### Volume per atom and density in a set of crystals of space group Cmcm

The following table gives the volume per atom and density for 10 crystals of space group Cmcm. The values are results of PET-OMat-S calculations run in UPET. The column for mean atomic mass requires no calculation, since it is determined by the chemical formula.

\begin{tabular}{lrrr}
\hline
crystal & volume per atom (Å³) & density (g/cm³) & mean atomic mass (u) \\
\hline
AuTe2Cl & 28.4 & 7.140 & 122 \\
WPb3BrClO5 & 19.9 & 7.587 & 91 \\
Ga & 19.3 & 6.013 & 70 \\
NbWMo & 16.7 & 12.364 & 124 \\
Al2Cu & 14.5 & 4.482 & 39 \\
VCrO4 & 12.3 & 3.770 & 28 \\
Co6Rh & 12.2 & 8.896 & 65 \\
ZrAl2O5 & 11.5 & 4.076 & 28 \\
TiFeO3 & 10.2 & 4.922 & 30 \\
Al2O3 & 8.4 & 4.010 & 20 \\
\hline
\end{tabular}

Crystals with a larger volume per atom tend to have a higher mean atomic mass as well, although the relation is not strict. The trend does not hold for all pairs. The volume per atom of WPb3BrClO5 is larger than that of NbWMo (19.9 Å³ against 16.7 Å³), but its mean atomic mass is lower (91 u against 124 u). Separating out the 5 crystals that contain oxygen gives a mean volume per atom of 12.5 Å³ for this subset and 18.2 Å³ for the others. Of all crystals listed, AuTe2Cl shows the largest volume per atom (28.4 Å³). At the other end of the range stands Al2O3, with 8.4 Å³.